**Computed effective electron mass, effective hole mass and band gap for crystals of space group R3m**

We ran optB88-vdW in VASP 6.6.1 on 6 crystals of space group R3m. What came out is the effective electron mass, effective hole mass and band gap you see in the table. Before these runs, the structures had already been relaxed, using PBE.

<table>
<tr><th>crystal</th><th>electron mass (mₑ)</th><th>hole mass (mₑ)</th><th>band gap (eV)</th></tr>
<tr><td>Ti2Pt2SiGe</td><td>0.55</td><td>0.7</td><td>0.89</td></tr>
<tr><td>SiC</td><td>0.36</td><td>0.6</td><td>2.12</td></tr>
<tr><td>MgZn2Cd2S5</td><td>0.16</td><td>0.5</td><td>1.33</td></tr>
<tr><td>Al7Sb3As4</td><td>0.09</td><td>0.2</td><td>0.49</td></tr>
<tr><td>MgZn2Cd2Te5</td><td>0.07</td><td>0.2</td><td>0.66</td></tr>
<tr><td>SiGe</td><td>0.26</td><td>0.2</td><td>0.53</td></tr>
</table>

Now compare the band gap with the effective hole mass. A larger band gap mostly comes with a larger effective hole mass. Here's an exception. The band gap of SiC, 2.12 eV, is larger than the 0.89 eV of Ti2Pt2SiGe. Even so, the effective hole mass of SiC is smaller: 0.6 mₑ, where Ti2Pt2SiGe has 0.7 mₑ. Which crystal has the largest band gap? That's SiC, at 2.12 eV. The smallest belongs to Al7Sb3As4, at 0.49 eV.